Films with (010) faces and their calculated surface energy and work function

The following table gives the calculated surface energy and work function for each of 12 films with (010) faces. All values were obtained with PBEsol in VASP 6.6.1.

```
crystal,crystal structure,film,surface energy (J/m²),work function (eV)
InAlSb2(010),Cm,5.6 Å,0.3,4.3
TiVO4(010),Pc,9.1 Å,0.7,5.5
PdGe(010),Pnma,8.9 Å,1.4,4.6
YTaSi2(010),Pmc2_1,5.3 Å,1.8,3.5
ZrTiC2(010),Pmmn,4.5 Å,1.8,3.4
Hf4ZnSn(010),C2/m,7.3 Å,2.0,3.8
TiSi2(010),Fddd,10.2 Å,2.2,4.6
Ti2SiC(010),Pmc2_1,4.7 Å,2.3,4.4
W2Si3Ge(010),Cmmm,11.9 Å,2.4,4.5
HfTiSi2(010),Pmc2_1,15.3 Å,2.6,4.0
ZrTiSi2(010),Pmn2_1,13.4 Å,2.7,2.7
TaNb3AsP3(010),Cm,5.0 Å,2.8,4.4
```

No clear tendency links the work function with the surface energy in this set of crystals.